### Formation energy, lattice parameter a and density of crystals of space group F-43m

Using VASP 6.6.1 with RPBE, the formation energy, lattice parameter a and density were calculated for 6 crystals of space group F-43m. The table shows the results. The mean atomic mass follows from the chemical formula alone and did not need any calculation. Keep in mind that volumes from RPBE are usually slightly too large, so the densities are slightly too low.

```
crystal	formation energy (eV/atom)	a (Å)	mean atomic mass (u)	density (g/cm³)
CoRe2Si	0.07	6.01	115	14.049
CoW2Si	0.13	6.10	114	13.326
AlCu2Ru	-0.15	5.97	64	7.971
AlCu2Mo	0.17	6.10	63	7.303
AlNiCu2	-0.26	5.84	53	7.080
Ti2CoSi	-0.34	6.07	46	5.433
```

Of all the crystals listed, CoRe2Si has the highest density (14.049 g/cm³) and Ti2CoSi the lowest (5.433 g/cm³). Every crystal holds the same place in the ranking by density as in the ranking by mean atomic mass. A mean density of 10.936 g/cm³ is found for the 3 crystals that contain silicon, and one of 7.451 g/cm³ for the others.